**Calculated maximum atomic spin moment and band gap of crystals of space group R3**

For 12 crystals of space group R3, the maximum atomic spin moment and band gap were calculated with HSE06 using the unnamed plane-wave code and are given below. The structures used here had been relaxed with PBE in a previous step. These calculations do not show whether all of these crystals can be made, and some exist only on paper.

\begin{tabular}{lrr}
\hline
crystal & max. spin moment of an atom (μB) & band gap (eV) \\
\hline
TiIn3O6 & 0.296 & 0.00 \\
CdCuSn2O6 & 0.684 & 0.00 \\
ZnCuSn2O6 & 0.693 & 0.00 \\
ScTi2BiO6 & 0.735 & 0.00 \\
Ti3InO6 & 0.758 & 0.00 \\
CoNi3O6 & 1.494 & 0.00 \\
VAlNi2O6 & 1.682 & 1.77 \\
VCr2AlO6 & 2.501 & 3.25 \\
TiCo2SnO6 & 2.635 & 3.11 \\
Zr2FeCuO6 & 4.077 & 1.48 \\
TiVMn2O6 & 4.103 & 1.57 \\
TiMn2SnO6 & 4.237 & 2.76 \\
\hline
\end{tabular}

As a tendency, the maximum atomic spin moment is larger for the crystals with a larger band gap. The tendency fails for VCr2AlO6 and TiVMn2O6. Although VCr2AlO6 has the larger band gap, 3.25 eV against 1.57 eV, its maximum atomic spin moment of 2.501 μB is smaller than the 4.103 μB of TiVMn2O6. Among these crystals, the maximum atomic spin moment is largest for TiMn2SnO6, at 4.237 μB, and smallest for TiIn3O6, at 0.296 μB.